# A table of density and volume per atom for crystals that contain niobium

We calculated the density and volume per atom of 13 crystals that contain niobium with HSE06, using the unnamed plane-wave code, and collect the results here. Note that the mean atomic mass comes from the formula alone, not from the calculations.

| crystal | structure | density (g/cm³) | volume per atom (Å³) | mean atomic mass (u) |
|---|---|---|---|---|
| La2TaNbS8 | C2 | 4.776 | 23.4 | 67 |
| LiNbO2 | P6_3/mmc | 5.809 | 9.4 | 33 |
| Nb2CoNi2Si4 | P3m1 | 6.099 | 14.4 | 53 |
| NbO2 | Pbca | 6.523 | 10.6 | 42 |
| NbV3 | P4/mmm | 7.135 | 14.3 | 61 |
| Nb2C | CdI2 type | 7.881 | 13.9 | 66 |
| NbGe2 | I4/mmm | 8.203 | 16.1 | 79 |
| NbIn | R-3m | 8.328 | 20.7 | 104 |
| HfNbV2N4 | P4/mmm | 8.643 | 10.3 | 54 |
| NbCu2 | Immm | 8.750 | 13.9 | 73 |
| Nb3Sn | Pm-3n | 8.952 | 18.4 | 99 |
| NbMo | Cmmm | 9.535 | 16.4 | 94 |
| TaNbB2 | P4/mmm | 10.201 | 12.0 | 74 |

Crystals with a higher mean atomic mass mostly have a larger volume per atom as well, though the trend is not strict. Compare TaNbB2 and Nb2CoNi2Si4. The mean atomic mass is higher for TaNbB2 (74 u against 53 u), but the volume per atom of TaNbB2 is smaller (12.0 Å³ against 14.4 Å³), contrary to the trend. NbGe2 and La2TaNbS8 also go against the tendency. The mean atomic mass of NbGe2 is higher (79 u against 67 u), but its volume per atom (16.1 Å³) is smaller than that of La2TaNbS8 (23.4 Å³). For La2TaNbS8 and Nb2C, the mean atomic mass hardly differs (67 u against 66 u), whereas the volume per atom does (23.4 Å³ against 13.9 Å³). Keep in mind that such calculations say nothing about whether every one of these crystals can be made, and some are known only from theory.